Calculated with MACE-MPA-0 in MACE: Young's modulus, elastic constant C13 and elastic constant C44 of 9 crystals of space group P-6m2.

| crystal | Young's modulus (GPa) | C13 (GPa) | C44 (GPa) |
|---|---|---|---|
| HfNb3N4 | 455.7 | 239.0 | 179.9 |
| Ti2TaN3 | 349.8 | 125.4 | 58.0 |
| NiAgIr6 | 269.7 | 203.4 | 72.8 |
| MnCoRh6 | 259.6 | 122.8 | 74.2 |
| Co3Pd | 225.9 | 104.4 | 70.5 |
| ScCo4Si | 173.7 | 125.3 | 67.2 |
| La2CuAgSi2 | 81.1 | 37.6 | 28.3 |
| Sc3Mn3Sn2 | 58.2 | 22.8 | 21.1 |
| Al2Ga2Pd7 | 47.8 | 75.7 | 4.8 |

Of all entries, HfNb3N4 shows the highest Young's modulus (455.7 GPa) and Al2Ga2Pd7 the lowest (47.8 GPa). The table shows a tendency: a higher elastic constant C13 goes mostly with a higher Young's modulus. NiAgIr6 and Ti2TaN3 go against this. NiAgIr6 has the higher elastic constant C13 (203.4 GPa against 125.4 GPa), yet its Young's modulus is lower: 269.7 GPa against 349.8 GPa.